### Minimum direct gap, ionisation energy and electron affinity for a set of films with (11-20) faces: calculated values

Calculations with r2SCAN in VASP were carried out for 12 films with (11-20) faces. The table gives the resulting minimum direct gap, ionisation energy and electron affinity. All calculations were performed on structures that had been relaxed beforehand with PBEsol.

| crystal | crystal structure | film | minimum direct gap (eV) | ionisation energy (eV) | electron affinity (eV) |
|---|---|---|---|---|---|
| Tl3IBr2(11-20) | P-6m2 | 4.5 Å | 3.4 | 5.4 | 2.3 |
| Mg3TeSeS(11-20) | P3m1 | 8.5 Å | 2.9 | 6.0 | 3.1 |
| Mg2SeS(11-20) | R-3m | 3.8 Å | 2.4 | 5.6 | 3.2 |
| Ga2AsN(11-20) | P3m1 | 3.6 Å | 2.4 | 5.5 | 3.2 |
| Pb2SeS(11-20) | R-3m | 8.5 Å | 1.5 | 4.8 | 3.3 |
| SnPbTeS(11-20) | R3m | 8.6 Å | 1.1 | 4.6 | 3.6 |
| LiInO2(11-20) | R-3m | 4.8 Å | 1.8 | 5.3 | 3.7 |
| BN(11-20) | wurtzite | 3.8 Å | 3.3 | 6.5 | 3.8 |
| NaBiTe2(11-20) | R3m | 7.9 Å | 1.3 | 5.1 | 3.9 |
| AlGaPN(11-20) | P3m1 | 8.7 Å | 1.1 | 5.2 | 4.0 |
| K3Ag2Bi5S10(11-20) | – | 10 Å, Ag at the surface | 1.1 | 5.4 | 4.4 |
| AgBr(11-20) | wurtzite | 13.1 Å | 1.9 | 6.4 | 4.5 |

A larger minimum direct gap mostly goes together with a higher ionisation energy in this table. Not every pair follows the trend, however. Tl3IBr2(11-20) has a larger minimum direct gap than AgBr(11-20), with 3.4 eV compared with 1.9 eV, but its ionisation energy of 5.4 eV is lower than the 6.4 eV of AgBr(11-20).